## Density of states near the Fermi level and Fermi velocity in a set of crystals of the CsCl type

We calculated the density of states near the Fermi level and Fermi velocity of 11 crystals of the CsCl type with MS2, using GPAW. The results are summarized in the table. All geometries had been relaxed with r2SCAN prior to the calculations reported here. The mean atomic mass in the table follows from the chemical formula alone.

| crystal | mean atomic mass (u) | DOS within 0.2 eV of the Fermi level (states/eV per atom) | mean Fermi velocity (×10⁵ m/s) |
|---|---|---|---|
| IrPb | 199.71 | 1.3 | 3.64 |
| ZnAg | 86.62 | 0.2 | 14.08 |
| LaMg | 81.61 | 1.0 | 3.53 |
| TaRu | 141.01 | 1.5 | 3.11 |
| LaHg | 169.75 | 1.4 | 3.20 |
| NbRu | 96.99 | 1.5 | 3.26 |
| VRu | 76.01 | 1.6 | 3.23 |
| LaAg | 123.39 | 1.0 | 4.66 |
| AlRu | 64.03 | 0.8 | 5.57 |
| LaZn | 102.14 | 1.0 | 4.12 |
| CdAg | 110.14 | 0.3 | 15.41 |

Among these crystals, VRu has the highest density of states near the Fermi level (1.6 states/eV per atom) and ZnAg the lowest (0.2 states/eV per atom). In most cases, a crystal whose density of states near the Fermi level is higher has a lower Fermi velocity. Compare NbRu with LaHg: the density of states near the Fermi level is 1.5 states/eV per atom for NbRu and 1.4 states/eV per atom for LaHg, so NbRu has the higher density of states near the Fermi level. Its Fermi velocity, however, is higher, 3.26 ×10⁵ m/s against 3.20 ×10⁵ m/s. The 3 crystals that contain silver have a mean density of states near the Fermi level of 0.5 states/eV per atom, while the others have a mean of 1.3 states/eV per atom.